### Tabulated band gap and density of crystals of space group P2_1/c that contain oxygen

The following table contains calculated values of the band gap and density for 9 crystals of space group P2_1/c that contain oxygen. The calculations were performed in Quantum ESPRESSO with PBEsol.

```
crystal    band gap (eV)  density (g/cm³)
Ba2TaBiO6            0.0             8.19
ZrTiO4               2.2             4.90
TaPO                 0.0             9.06
WMoO4                0.0             8.74
LaTaO4               3.5             7.91
Sr2TaBiO6            0.0             7.50
TiGeO4               1.5             5.15
AgBO2                1.0             5.52
Ca2TaBiO6            0.2             6.87
```

The density ranges from 4.90 g/cm³ for ZrTiO4 to 9.06 g/cm³ for TaPO. As a rule, though not without exceptions, the crystals with the larger band gap are those with the lower density. This does not hold for LaTaO4 and AgBO2. The band gap is 3.5 eV for LaTaO4 and 1.0 eV for AgBO2, whereas the density is 7.91 g/cm³ for LaTaO4 and 5.52 g/cm³ for AgBO2, so that the density of LaTaO4 is higher. Where only one element changes, moving down a group of the periodic table, the density rises at each step: Ca2TaBiO6 6.87 g/cm³, Sr2TaBiO6 7.50 g/cm³, Ba2TaBiO6 8.19 g/cm³.